### Crystals of four elements compared by densities of states near the Fermi level

For 9 crystals of four elements, we calculated densities of states near the Fermi level with revPBE, using GPAW. The results are given in the following table. These calculations start from structures that had previously been relaxed with PBE. The mean atomic mass requires no calculation of the crystal. It is obtained from the formula alone.

| crystal | structure | mean atomic mass (u) | DOS within 0.2 eV of the Fermi level (states/eV per atom) |
|---|---|---|---|
| Ag2SnPbS4 | C2/m | 84 | 0.23 |
| Ag2GePbS4 | C2/m | 78 | 0.31 |
| TiVSi3Ge | C2 | 43 | 0.35 |
| Sc2Cu3Ru3C2 | Pmmm | 61 | 0.42 |
| Ba2TiTaO6 | P4/mmm | 60 | 0.24 |
| Li4InAuGe2 | R-3m | 61 | 0.31 |
| Zr2Ta2Si3Ge | Pm | 88 | 0.45 |
| CoPd3Si3Ge | Pm | 67 | 0.30 |
| ZrNiMoSi2 | I-4m2 | 60 | 0.74 |

At the upper end of the density of states near the Fermi level column stands ZrNiMoSi2 with 0.74 states/eV per atom. At the lower end stands Ag2SnPbS4 with 0.23 states/eV per atom. No clear connection between the density of states near the Fermi level and the mean atomic mass can be seen in these data. The 4 crystals that contain silicon have a mean density of states near the Fermi level of 0.46 states/eV per atom, the others one of 0.30 states/eV per atom.